The table lists the defect formation energy and density of states near the Fermi level of 8 point defects in crystals that contain arsenic. All values were calculated with r2SCAN in the unnamed code.

```
crystal,crystal structure,defect,defect formation energy (eV),DOS within 0.4 eV of the Fermi level (states/eV per atom)
In7Sb2As5,Immm,"In vacancy (site 3 of 4), cell of 27 atoms",1.7,0.56
ZrPdAs,P-62m,"As interstitial, cell of 28 atoms",3.0,0.44
Y8SbAs3Te4,R-3m,"Sb-on-Y antisite (next to 3 As and 3 Te), cell of 32 atoms",3.8,0.36
Cu3AsS4,P-43m,"K interstitial, cell of 33 atoms",1.1,0.34
Sn4As3,R-3m,"Sn vacancy (6-fold site), cell of 27 atoms",0.6,0.33
RbCd4As3,R-3m,"Cd vacancy (3-fold site), cell of 31 atoms",2.1,0.22
Ga4In2Sb5As,Pm,"Sb vacancy (site 2 of 5), cell of 23 atoms",3.0,0.15
Ga6InSb5As2,R3m,"As interstitial, cell of 43 atoms",2.2,0.10
```

The density of states near the Fermi level ranges from 0.10 states/eV per atom for the As interstitial in Ga6InSb5As2 to 0.56 states/eV per atom for the In vacancy in In7Sb2As5. No clear relation between the density of states near the Fermi level and the defect formation energy is apparent in these data.

Each defect is neutral, and its energy is for atoms exchanged with the pure elements.